### Formation energy, shear modulus and transverse speed of sound of crystals of two elements

Below are PET-OMat-S+D3(BJ) values of formation energy, shear modulus and transverse speed of sound for 9 crystals of two elements, obtained with UPET.

| crystal | formation energy (eV/atom) | shear modulus (GPa) | transverse speed of sound (km/s) |
|---|---|---|---|
| BN (wurtzite) | −1.348 | 387 | 10.5 |
| AlN (zinc blende) | −1.535 | 127 | 6.2 |
| ScN (rock salt) | −2.138 | 162 | 6.1 |
| SrH2 (fluorite) | −0.603 | 29 | 3.1 |
| BaSe3 (C2/m) | −1.059 | 21 | 2.0 |
| CdS (wurtzite) | −0.685 | 16 | 1.8 |
| TeSe11 (C2) | −0.001 | 15 | 1.7 |
| Mg3Bi2 (P-3m1) | −0.165 | 15 | 1.6 |
| CdTe (wurtzite) | −0.352 | 12 | 1.5 |

The formation energy ranges from −2.138 eV/atom for ScN to −0.001 eV/atom for TeSe11. A higher formation energy tends to go with a lower shear modulus. An exception is TeSe11: its formation energy is higher than that of CdTe (−0.001 eV/atom against −0.352 eV/atom), yet its shear modulus is higher (15 GPa against 12 GPa). The 3 crystals that contain nitrogen have a mean formation energy of −1.674 eV/atom, against −0.477 eV/atom for the rest.